# Crystals of space group R-3m: minimum direct gaps

For 13 crystals of space group R-3m, the minimum direct gaps were calculated with WC, using Quantum ESPRESSO. The results are collected in the table that follows. All structures entered the calculations already relaxed, the relaxation having been done with PBEsol. No calculation was needed for the mean atomic mass, which is fixed by the composition of each crystal.

```
crystal     mean atomic mass (u)  minimum direct gap (eV)
Sc3Zn2GaO8                    33                    2.915
Sc4GaN5                       32                    1.276
SrHgO2                        80                    2.864
Mg3ZnO4                       25                    3.288
RbYS2                         60                    2.833
ZrHfO4                        56                    3.648
YScAl2N4                      30                    1.161
GaCuO2                        41                    1.653
BaHgO2                        92                    2.682
KHF2                          20                    7.095
CaHgO2                        68                    2.852
YGaN2                         47                    1.892
RbScS2                        49                    2.453
```

The minimum direct gap does not appear to follow the mean atomic mass in any recognisable way here. The minimum direct gap shows no uniform trend in the series CaHgO2 2.852 eV, SrHgO2 2.864 eV, BaHgO2 2.682 eV, even though only one element descends through its group.